# Computed mean nearest-neighbour distances of selected crystals that contain tungsten

Table contents: mean nearest-neighbour distances of 13 crystals that contain tungsten, from PBEsol calculations performed with VASP. The mean atomic masses listed are formula-based values, not calculation results.

| crystal | structure | mean nearest-neighbour distance (Å) | mean atomic mass (u) |
|---|---|---|---|
| V2WN3 | P3 | 1.96 | 54.6 |
| W2Ge3C5 | I-4m2 | 1.99 | 64.6 |
| Ti2W3SiC6 | P-62m | 2.00 | 62.3 |
| WSn3O8 | Pmmm | 2.04 | 55.7 |
| TiWN | I4_1md | 2.07 | 81.9 |
| WMoS2O2 | Cmmm | 2.12 | 62.7 |
| W3O | P-31c | 2.19 | 141.9 |
| InWO2 | R-3m | 2.30 | 82.7 |
| Nb2W2Si3Ge | Pmm2 | 2.56 | 88.8 |
| Ti3Ru7W3 | R3m | 2.57 | 107.9 |
| Hf4WSi5 | R-3m | 2.60 | 103.8 |
| TaW3Si6Ge2 | Cm | 2.61 | 87.2 |
| Ta2W2Mo | Fmm2 | 2.72 | 165.1 |

- Ta2W2Mo has the largest mean nearest-neighbour distance in the table (2.72 Å), and V2WN3 has the smallest mean nearest-neighbour distance (1.96 Å).
- A larger mean nearest-neighbour distance is mostly accompanied by a higher mean atomic mass.
- TaW3Si6Ge2 deviates from this trend: its mean nearest-neighbour distance (2.61 Å) exceeds that of W3O (2.19 Å), yet its mean atomic mass (87.2 u) is lower than that of W3O (141.9 u).